Here are 9 crystals that contain titanium with their elastic constant C12, formation energy and Debye temperature. The values come from PET-OMat-S calculations run in UPET.

| crystal | structure | C12 (GPa) | formation energy (eV/atom) | elastic Debye temperature (K) |
|---|---|---|---|---|
| ZrTiNbN3 | I4mm | 222 | -1.4848 | 603 |
| TiMnAlPt | F-43m | 125 | -0.7208 | 450 |
| TiH2 | I4/mmm | 103 | -0.5077 | 274 |
| Ti2AlW2C3 | P3m1 | 123 | -0.4345 | 558 |
| TiCo | CsCl type | 108 | -0.3957 | 429 |
| TiWMoC2 | R3m | 102 | -0.2820 | 502 |
| TiNbCo6 | P4/mmm | 160 | -0.2094 | 500 |
| TiCo2Mo | Heusler | 165 | -0.0829 | 311 |
| TiCr4C5 | R-3m | 155 | -0.0801 | 846 |

The formation energy ranges from -1.4848 eV/atom for ZrTiNbN3 up to -0.0801 eV/atom for TiCr4C5. Comparing the formation energy with the Debye temperature across the table, there is no clear pattern.